For each of 9 films with (100) faces that contain oxygen, the table gives the surface energy and mean nearest-neighbour distance as calculated with MACE-MPA-0 in MACE.

```
crystal	crystal structure	film	surface energy (J/m²)	mean nearest-neighbour distance (Å)
VO2(100)	P4_2/mnm	6.9 Å	0.827	1.86
ZnO(100)	P4_2/mnm	5.5 Å	0.531	1.90
SiO2(100)	rutile	16.9 Å	0.956	1.76
ZrO2(100)	P4_2/nmc	3.6 Å	0.816	2.02
SiGeN2O(100)	P2_1	14.4 Å	1.588	1.70
GeO2(100)	Pbcn	6.6 Å	1.432	1.85
In2O3(100)	C2/m	12.9 Å	0.510	2.10
LaAlO3(100)	I4/mcm	10.8 Å	1.131	1.99
LaSbSe2O(100)	P4/nmm	4.1 Å	0.284	2.48
```

There is a general tendency for a higher surface energy to be accompanied by a smaller mean nearest-neighbour distance. Compare LaAlO3(100) with VO2(100): the surface energy is 1.131 J/m² for LaAlO3(100) and 0.827 J/m² for VO2(100), so higher for LaAlO3(100), whereas the mean nearest-neighbour distance of LaAlO3(100), 1.99 Å, is larger than that of VO2(100), 1.86 Å. Of the crystals listed, LaSbSe2O(100) has the largest mean nearest-neighbour distance (2.48 Å) and SiGeN2O(100) the smallest mean nearest-neighbour distance (1.70 Å).